This data set contains 10 crystals that contain hydrogen. For each, GPAW with PBE provides the calculated maximum atomic spin moment, density, band gap and volume per atom.

| crystal | max. spin moment of an atom (μB) | density (g/cm³) | band gap (eV) | volume per atom (Å³) |
|---|---|---|---|---|
| ZrVH3 (Cmcm) | 0.5 | 5.4 | 0.00 | 8.850 |
| CrH2 (I4/mmm) | 1.5 | 5.1 | 0.00 | 5.916 |
| MgFeSn2H6 (Amm2) | 1.6 | 4.5 | 0.00 | 11.855 |
| K2FeAgH6 (P4/mmm) | 2.2 | 3.3 | 0.00 | 12.349 |
| K2LiFeH6 (P4/mmm) | 2.4 | 2.1 | 0.00 | 11.881 |
| Cr2HF (P-4m2) | 2.5 | 4.8 | 0.00 | 10.657 |
| CoH2SeO5 (C2/c) | 2.5 | 3.6 | 0.52 | 11.152 |
| CsNaMnH6 (F-43m) | 3.0 | 2.4 | 2.56 | 16.700 |
| KCrH3 (cubic perovskite) | 3.4 | 2.6 | 0.00 | 11.866 |
| MnHI (P6_3/mmc) | 4.3 | 3.9 | 0.00 | 25.888 |

CrH2 shows the smallest volume per atom (5.916 Å³), while MnHI shows the largest (25.888 Å³). In most cases, a crystal whose density is higher has a smaller volume per atom.

Compare MnHI with K2LiFeH6: MnHI has a higher density (3.9 g/cm³ against 2.1 g/cm³), and still its volume per atom is larger (25.888 Å³ against 11.881 Å³). MnHI is denser than K2LiFeH6 despite taking more volume per atom. The reason is the mean atomic mass, 60.9 u for MnHI against 14.7 u for K2LiFeH6. Averaged over the 3 crystals that contain chromium, the volume per atom comes to 9.480 Å³. The other crystals give a mean of 14.096 Å³.

The volumes here come from PBE, which usually makes them slightly larger than measured. The densities are therefore slightly too low.